For 7 crystals that contain oxygen, the longitudinal speed of sound, Debye temperature and volume per atom were calculated with SevenNet-0 using SevenNet 0.13.0. The results are collected in the following table.

| crystal | longitudinal speed of sound (km/s) | elastic Debye temperature (K) | volume per atom (Å³) |
|---|---|---|---|
| Mg3ZnO4 (P2/m) | 7.74 | 678 | 9.78 |
| Sc2TiSiO7 (Cm) | 7.87 | 576 | 12.61 |
| ScGa2InO6 (P-3m1) | 6.83 | 520 | 11.66 |
| CaZnO2 (I4_1/amd) | 6.24 | 464 | 12.15 |
| Hf2SiSnO8 (I-4m2) | 6.21 | 426 | 12.17 |
| AlInO3 (Cc) | 5.76 | 406 | 15.50 |
| SrCa5GeSnO2 (Amm2) | 5.01 | 333 | 22.89 |

On the whole, the longitudinal speed of sound is higher where the Debye temperature is higher, though the tendency is not strict. The tendency does not hold for Mg3ZnO4 and Sc2TiSiO7. Although the Debye temperature of Mg3ZnO4 is higher (678 K, compared with 576 K), its longitudinal speed of sound of 7.74 km/s is lower than the 7.87 km/s of Sc2TiSiO7. The highest longitudinal speed of sound in the table belongs to Sc2TiSiO7, at 7.87 km/s. The lowest belongs to SrCa5GeSnO2, at 5.01 km/s.